For 11 crystals that contain sulfur, the density, formation energy and volume per atom were calculated with PBE using VASP 6.6.1. The results are given in the table.

<table>
<tr><th>crystal</th><th>structure</th><th>density (g/cm³)</th><th>formation energy (eV/atom)</th><th>volume per atom (Å³)</th></tr>
<tr><td>HgPbS2</td><td>P3m1</td><td>6.2</td><td>−0.2265</td><td>31.407</td></tr>
<tr><td>Sn6TeSe3S2</td><td>Cm</td><td>5.3</td><td>−0.3507</td><td>30.045</td></tr>
<tr><td>Zn4Hg4Te4SeS3</td><td>Pm</td><td>6.4</td><td>−0.3094</td><td>28.547</td></tr>
<tr><td>GeS</td><td>zinc blende</td><td>3.1</td><td>0.0454</td><td>28.313</td></tr>
<tr><td>Zn4Te2SeS</td><td>P3m1</td><td>5.1</td><td>−0.5512</td><td>25.651</td></tr>
<tr><td>Zn3CdHg2S6</td><td>P1</td><td>5.4</td><td>−0.5368</td><td>23.189</td></tr>
<tr><td>ZnS</td><td>R3m</td><td>4.0</td><td>−0.8033</td><td>20.189</td></tr>
<tr><td>Cu4SeS</td><td>Amm2</td><td>5.7</td><td>−0.0843</td><td>17.757</td></tr>
<tr><td>Cu2SeS3</td><td>Pm</td><td>4.8</td><td>−0.0873</td><td>17.581</td></tr>
<tr><td>BaRuSO2</td><td>P4/mmm</td><td>6.1</td><td>−1.2045</td><td>16.434</td></tr>
<tr><td>Ni2TeCS2</td><td>P2_1</td><td>5.6</td><td>0.2019</td><td>15.886</td></tr>
</table>

Among the listed crystals, the volume per atom is largest for HgPbS2 (31.407 Å³) and smallest for Ni2TeCS2 (15.886 Å³). Sorting the crystals by volume per atom does not produce any clear ordering in density. The mean atomic mass (in u) divided by the volume per atom (in Å³) gives the density, and the factor 1.6605 converts the result to g/cm³. For Zn4Hg4Te4SeS3 and GeS, the volume per atom differs only slightly (28.547 Å³ against 28.313 Å³), whereas the density differs considerably (6.4 g/cm³ against 3.1 g/cm³). Grouping the table by whether the crystals contain mercury gives a mean volume per atom of 27.714 Å³ for those 3 crystals and 21.482 Å³ for the others.